Using the unnamed code with r2SCAN+D3(BJ), the effective hole mass, mean nearest-neighbour distance and density were calculated for 8 crystals that contain tungsten, and the results are collected in the table below.

```
crystal	structure	hole mass (mₑ)	mean nearest-neighbour distance (Å)	density (g/cm³)
W3MoS8	P-6m2	0.7	2.40	6.97
WSeS	P-3m1	0.8	2.45	8.49
WMo3Se6S2	Cm	0.9	2.46	7.03
WMoSe3S	Pmn2_1	0.9	2.47	7.65
WSe2	P6_3/mmc	0.8	2.53	9.22
WMoTe4	Cm	1.3	2.72	8.53
WMo3S8	Pmm2	0.7	2.40	5.62
Cu2WP2Cl2	Fmm2	0.8	2.26	4.84
```

The largest mean nearest-neighbour distance is found for WMoTe4 and the smallest for Cu2WP2Cl2, with values of 2.72 Å and 2.26 Å. There is a general tendency for the mean nearest-neighbour distance and the density to rise together, so a larger mean nearest-neighbour distance usually comes with a higher density. WMo3Se6S2 departs from this tendency: its mean nearest-neighbour distance is larger than that of WSeS (2.46 Å against 2.45 Å), yet its density is lower (7.03 g/cm³ against 8.49 g/cm³).